This entry covers 13 crystals of four elements. Their shear modulus and volume per atom were calculated with MACE-MPA-0, using MACE.

```
crystal,structure,shear modulus (GPa),volume per atom (Å³)
Ta5NbAs2P4,Cm,124.55,16.142
HfV4CN4,R3m,108.83,9.410
Ti4Ni3PtSi4,Pm,88.93,13.728
Fe2GeSeS2,Pc,87.97,14.580
ZrW3Si4Ge,Cm,86.85,14.982
Fe3Co2NiSn6,Cmmm,60.15,17.491
KLaRu2O6,P4/mmm,56.88,12.750
NbSnPb2O6,P4/mmm,56.50,14.027
FeNi4CuS8,F-43m,47.81,15.170
Ga3InSb3P,Pm,23.97,29.022
GaCd2CuSe4,Cm,15.29,26.426
Li6HS2I,C2,12.65,18.395
Cs2Mg3SeN2,P6/mmm,4.24,34.139
```

- The volume per atom ranges from 9.410 Å³ for HfV4CN4 to 34.139 Å³ for Cs2Mg3SeN2.
- A larger volume per atom usually goes with a lower shear modulus here. This is a tendency, not a strict rule.
- Compare Ta5NbAs2P4 with KLaRu2O6. The volume per atom of Ta5NbAs2P4 is larger, at 16.142 Å³ versus 12.750 Å³. Its shear modulus, at 124.55 GPa versus 56.88 GPa, is higher all the same.
- The mean volume per atom is 25.048 Å³ for the 3 crystals that contain selenium. It is 16.112 Å³ for the remaining ones.

Not every crystal here is known to be makeable. Some of them exist only as calculations.